## Minimum direct gap and effective hole mass for a set of crystals that contain titanium

Listed below are the minimum direct gap and effective hole mass of 15 crystals that contain titanium. None of the values is taken from experiment: each was calculated with r2SCAN+D3(BJ), with the unnamed plane-wave code used for the runs.

```
crystal,minimum direct gap (eV),hole mass (mₑ)
Na2La2Ti3O10 (I4/mmm),2.710,1.639
TiSiO4 (Cmmm),1.496,1.735
TiCd2SiO6 (Fm-3m),1.307,1.369
KTi2BiO6 (C2/m),2.890,0.681
TiGeTe6 (C2/m),0.505,0.397
ZrHf2TiO8 (R3m),2.427,0.745
ZrTiSe2S2 (P3m1),0.442,0.202
TiSn2SeS5 (P3m1),0.418,0.565
ZrHf2TiO8 (I-4),4.054,1.670
TiPBr (P3m1),1.500,0.949
TiPtSe2S2 (Pm),0.822,0.906
ZrHf2TiS8 (P2/m),0.848,0.739
MgTiO3 (R3c),4.071,1.956
SrTiO3 (P6_3/mmc),2.249,1.502
TiSnSe2S2 (P3m1),0.497,0.202
```

A tendency can be seen in the table: where the effective hole mass is larger, the minimum direct gap is usually larger too. If TiSiO4 is compared with KTi2BiO6, the tendency is seen to be reversed. The effective hole mass of TiSiO4 (1.735 mₑ) is larger than that of KTi2BiO6 (0.681 mₑ), whereas its minimum direct gap (1.496 eV) is smaller than that of KTi2BiO6 (2.890 eV).

Likewise, the tendency is not followed by TiCd2SiO6 and ZrHf2TiO8 (R3m). For TiCd2SiO6, an effective hole mass of 1.369 mₑ is found, against 0.745 mₑ for ZrHf2TiO8 (R3m), while the minimum direct gap of TiCd2SiO6 (1.307 eV) is smaller than that of ZrHf2TiO8 (R3m) (2.427 eV). The largest minimum direct gap in the table is found for MgTiO3, at 4.071 eV, and the smallest minimum direct gap for TiSn2SeS5, at 0.418 eV.